### Computed volume per atom and density of crystals that contain arsenic

Covered here: 12 crystals that contain arsenic, each with its volume per atom and density as calculated by optB88-vdW in SIESTA 5.4.2.

\begin{tabular}{lrr}
\hline
crystal & volume per atom (Å³) & density (g/cm³) \\
\hline
RbMg2AsS (I-4m2) & 31.2 & 2.570 \\
AlInAsP (Pmm2) & 25.2 & 4.074 \\
AlGa2As3 (P3m1) & 24.1 & 4.492 \\
In4As3P (Amm2) & 29.2 & 5.086 \\
InAs (zinc blende) & 30.0 & 5.257 \\
CdAsSe3 (R-3) & 25.9 & 5.437 \\
AlIn5As4N2 (Pmm2) & 23.4 & 5.494 \\
TiSnAs2Se2 (Imm2) & 23.3 & 5.630 \\
SrRu2As2 (I4/mmm) & 20.2 & 7.214 \\
Hf3AsPS3 (P-6) & 20.1 & 7.625 \\
Zr2Hf2AsC3 (R-3m) & 14.6 & 9.262 \\
Hg4As2S (P4/mmm) & 24.5 & 9.546 \\
\hline
\end{tabular}

Among all entries, Hg4As2S shows the highest density (9.546 g/cm³) and RbMg2AsS the lowest (2.570 g/cm³). Sorting by volume per atom shows a tendency: the larger the volume per atom, the lower the density, with some departures.

For InAs (volume per atom 30.0 Å³, density 5.257 g/cm³) and AlInAsP (volume per atom 25.2 Å³, density 4.074 g/cm³), the tendency fails: the larger volume per atom belongs to InAs, yet its density is higher. For InAs, the larger volume per atom does not make it the less dense crystal. Its atoms average 94.87 u, compared with 61.92 u for AlInAsP, and density is mean atomic mass divided by volume per atom. That settles which of the two is denser. CdAsSe3 is another exception: its volume per atom is larger than that of AlGa2As3 (25.9 Å³ vs. 24.1 Å³), yet its density is higher (5.437 g/cm³ vs. 4.492 g/cm³). Heavier atoms explain why CdAsSe3 is denser than AlGa2As3 while having the larger volume per atom. The mean atomic mass is 84.85 u for CdAsSe3 and 65.20 u for AlGa2As3, and density is this mass divided by the volume per atom. For AlGa2As3 and Hg4As2S, the volume per atom hardly differs (24.1 Å³ against 24.5 Å³), while the density does (4.492 g/cm³ against 9.546 g/cm³).